## Calculated effective electron mass and volume per atom of crystals of three elements

We calculated the effective electron mass and volume per atom of 15 crystals of three elements with PBE, using VASP, and the results are given below.

```
crystal              electron mass (mₑ)  volume per atom (Å³)
LiGaO2 (Pna2_1)                   0.404                  11.2
Al6PN5 (Cm)                       0.275                  12.0
MgPdO2 (Pmna)                     0.448                  12.4
Sc5GaN6 (P-6m2)                   0.557                  13.2
LiAgF2 (Pmn2_1)                   0.732                  13.5
Ca2PbO4 (Pbam)                    0.381                  14.3
Mg3PN (Pnma)                      0.278                  14.7
CuBiF4 (R-3m)                     0.925                  14.8
Ga4B3P7 (Cm)                      0.342                  16.5
Cs2SiF6 (Fm-3m)                   0.519                  20.7
Zn5CdS6 (P3m1)                    0.162                  21.1
Tl3BrF2 (P-6m2)                   0.467                  27.1
Li4AgI5 (I4/mmm)                  0.821                  27.9
NaAu3Se2 (P-3m1)                  0.225                  28.0
BaPt2Te3 (P4_12_12)               0.892                  33.6
```

At the top of the range in effective electron mass stood CuBiF4 with 0.925 mₑ, and at the bottom Zn5CdS6 with 0.162 mₑ. The values showed no evident connection between volume per atom and effective electron mass. Li4AgI5 (27.9 Å³) and NaAu3Se2 (28.0 Å³) were close in volume per atom but far apart in effective electron mass, at 0.821 mₑ and 0.225 mₑ. Averaged over the 3 crystals that contain phosphorus, the effective electron mass was 0.298 mₑ, compared with 0.544 mₑ for the others.